**Calculated lattice parameter a and Fermi velocity of crystals of the Cu3Au type**

Below are the lattice parameter a and Fermi velocity of 11 crystals of the Cu3Au type. All values were calculated with AM05 in Quantum ESPRESSO 7.5.

| crystal | a (Å) | mean Fermi velocity (×10⁵ m/s) |
|---|---|---|
| FePd3 | 3.8283 | 2.78 |
| NiAg3 | 3.9188 | 5.04 |
| MnPt3 | 3.8624 | 4.04 |
| Ir3Si | 3.7834 | 3.00 |
| ZnAg3 | 3.9943 | 12.26 |
| ZnPt3 | 3.8662 | 4.52 |
| Li3Si | 3.9205 | 6.52 |
| ZnGa3 | 4.0444 | 15.52 |
| Ag3Pt | 4.0071 | 8.18 |
| FePt3 | 3.8481 | 3.18 |
| InPt3 | 3.9877 | 3.90 |

As a tendency, crystals with a higher Fermi velocity also showed a larger lattice parameter a. This did not hold for NiAg3 and InPt3. NiAg3 had a higher Fermi velocity (5.04 ×10⁵ m/s, against 3.90 ×10⁵ m/s for InPt3), and yet its lattice parameter a was smaller: 3.9188 Å against 3.9877 Å. For the crystals that contain zinc, 3 in all, the mean Fermi velocity came to 10.77 ×10⁵ m/s. The others averaged 4.58 ×10⁵ m/s.